# Minimum direct gap and formation energy across crystals that contain zinc

Table below has 14 crystals that contain zinc. Columns: minimum direct gap and formation energy. All values calculated with PBEsol in the unnamed plane-wave code.

```
crystal      structure  minimum direct gap (eV)  formation energy (eV/atom)
Zn5PbTe5S         P3m1                    0.487                      -0.357
Ca2ZnWO6          I4/m                    3.027                      -2.500
Zn3CdTe4          Pmm2                    1.003                      -0.389
ZnIn2O4         spinel                    1.278                      -1.565
ZnHgPbTe3         Imm2                    0.840                      -0.168
Zn3GaInO6          R3m                    1.002                      -1.618
Zn2HgS3     I2_12_12_1                    0.693                      -0.466
Ca5ZnO6           Amm2                    2.383                      -2.662
Zn2HgSe3            P1                    0.549                      -0.388
LaZnPO          P4/nmm                    0.490                      -1.919
Zn2AlAgSe4       I-42m                    1.044                      -0.614
Zn4Se3S             Cm                    1.392                      -0.698
Mg5Zn3O8           R3m                    2.369                      -2.240
ZnAg2O4         I4_1/a                    0.903                      -0.403
```

Crystals with a larger minimum direct gap mostly have a lower formation energy. Not without exceptions. Not all pairs follow. For Zn3CdTe4, minimum direct gap is 1.003 eV and formation energy is -0.389 eV/atom. For LaZnPO, minimum direct gap is 0.490 eV and formation energy is -1.919 eV/atom. So the larger minimum direct gap comes with the higher formation energy here. Split the table. The 7 crystals that contain oxygen have a mean minimum direct gap of 1.636 eV. The remaining ones have 0.858 eV. Minimum direct gap is almost equal for Zn5PbTe5S and LaZnPO, at 0.487 eV and 0.490 eV. But formation energy is -0.357 eV/atom for Zn5PbTe5S and -1.919 eV/atom for LaZnPO. For minimum direct gap, Ca2ZnWO6 is at the top with 3.027 eV and Zn5PbTe5S at the bottom with 0.487 eV.